**Survey of mean nearest-neighbour distance and elastic constant C11 across crystals of two elements**

For each of 8 crystals of two elements, the mean nearest-neighbour distance and elastic constant C11 given in the table were obtained from BLYP+D3(BJ) calculations carried out with SIESTA.

| crystal | structure | mean nearest-neighbour distance (Å) | C11 (GPa) |
|---|---|---|---|
| Ba2Si | antifluorite | 3.4405 | 55 |
| Sr2Si | antifluorite | 3.2586 | 68 |
| Mg3Bi2 | P-3m1 | 2.9261 | 71 |
| Mg3Sb2 | P-3m1 | 2.8426 | 85 |
| HgTe | P3_221 | 2.8003 | 63 |
| Mg2Si | antifluorite | 2.7046 | 136 |
| Mg3As2 | P-3m1 | 2.6310 | 116 |
| KN3 | R-3m | 1.6127 | 22 |

Mg2Si shows the highest elastic constant C11 in the set, 136 GPa, while the lowest elastic constant C11, 22 GPa, is found for KN3. The data do not indicate a systematic dependence of the elastic constant C11 on the mean nearest-neighbour distance.

In the sequence Mg3As2 116 GPa, Mg3Sb2 85 GPa, Mg3Bi2 71 GPa, only one element changes, descending one group of the periodic table, and each step lowers the elastic constant C11. Taking separately the 4 crystals that contain magnesium, one finds a mean elastic constant C11 of 102 GPa for them and of 52 GPa for the rest.